### Table of Debye temperature and volume per atom for crystals that contain zinc

For 10 crystals that contain zinc we calculated the Debye temperature and volume per atom with PBEsol in SIESTA 5.4.2, and the results are gathered in the table below.

| crystal | structure | elastic Debye temperature (K) | volume per atom (Å³) |
|---|---|---|---|
| MnZn3 | Cu3Au type | 433 | 13.002 |
| MgZnO2 | P4/mmm | 696 | 9.586 |
| ZnPd3 | Cmmm | 315 | 14.161 |
| Lu2ZnS4 | spinel | 267 | 22.114 |
| Mg3ZnSe4 | Pm-3m | 374 | 20.161 |
| K2ZnH4 | I4/mmm | 373 | 14.041 |
| Cs2MgZnF6 | Fm-3m | 384 | 14.790 |
| MgZnO2 | P3m1 | 446 | 11.921 |
| Y2ZnS4 | spinel | 309 | 22.896 |
| Li4Zn4Sb3P | P-43m | 321 | 19.365 |

- There is a general tendency for the Debye temperature to be lower in crystals whose volume per atom is larger, with some exceptions.
- Mg3ZnSe4 and ZnPd3 break the pattern: Mg3ZnSe4 has the larger volume per atom of the two (20.161 Å³ versus 14.161 Å³), and still its Debye temperature (374 K) is higher than that of ZnPd3 (315 K).
- The largest volume per atom in the table belongs to Y2ZnS4 (22.896 Å³), and the smallest to MgZnO2 (P4/mmm) (9.586 Å³).